Elastic constant C44, Young's modulus and elastic constant C12 of crystals of two elements

Unnamed-code calculations with HSE06 give the elastic constant C44, Young's modulus and elastic constant C12 listed here for 6 crystals of two elements.

| crystal | C44 (GPa) | Young's modulus (GPa) | C12 (GPa) |
|---|---|---|---|
| CoSi2 (fluorite) | 92.19 | 192.05 | 170 |
| NbMo (CsCl type) | 37.63 | 175.08 | 148 |
| CoGe2 (fluorite) | 25.47 | 80.46 | 120 |
| PtSb (NiAs type) | 22.82 | 83.86 | 116 |
| Al2Co (antifluorite) | 47.30 | 137.56 | 89 |
| MgS (zinc blende) | 31.66 | 56.61 | 52 |

The elastic constant C12 and the Young's modulus tend to rise together: a higher elastic constant C12 mostly comes with a higher Young's modulus. CoGe2 does not fit this trend. Its elastic constant C12 is higher than that of Al2Co (120 GPa against 89 GPa), yet its Young's modulus is lower (80.46 GPa against 137.56 GPa). Elastic constant C12 ranges from 52 GPa for MgS to 170 GPa for CoSi2.